Below are density, formation energy and mean nearest-neighbour distance of 13 crystals that contain gallium. They come from PBE calculations run in GPAW. Unlike the other columns, the mean atomic mass follows from the formula and was not calculated.

```
crystal             mean atomic mass (u)  density (g/cm³)  formation energy (eV/atom)  mean nearest-neighbour distance (Å)
SrTiGa2Pt2 (Imm2)                    111             9.15                     -0.6296                                 2.69
GaCu2Ag (F-43m)                       76             8.81                      0.0089                                 2.65
GaCd6Bi (R-3m)                       119             8.03                      0.0838                                 3.01
Ga2TeS2 (I4/mmm)                      66             5.45                     -0.0365                                 2.70
Ga2TeSe (Fmmm)                        87             5.41                     -0.3327                                 2.72
LiGa3 (Cu3Au type)                    54             5.25                     -0.1876                                 2.89
AlGaO3 (R-3)                          29             5.04                     -2.3723                                 1.91
GaCuTeS (Pm)                          73             4.50                     -0.1822                                 2.40
GaCuS2 (I-42d)                        49             4.21                     -0.5868                                 2.32
Ga4Se3S3 (P1)                         61             4.18                     -0.6224                                 2.38
Li3Ga2 (R-3m)                         32             3.44                     -0.3204                                 2.69
Al7Ga (Fm-3m)                         32             3.21                      0.0116                                 2.87
Mg2GaCuS4 (I-42m)                     39             3.03                     -0.9938                                 2.37
```

GaCd6Bi has the largest mean nearest-neighbour distance in the table, at 3.01 Å. AlGaO3 has the smallest, at 1.91 Å. Crystals with a larger mean nearest-neighbour distance mostly have a higher formation energy as well. Ga2TeSe and GaCu2Ag go against the tendency. The mean nearest-neighbour distance is larger for Ga2TeSe, at 2.72 Å against 2.65 Å. Its formation energy is still lower, at -0.3327 eV/atom against 0.0089 eV/atom.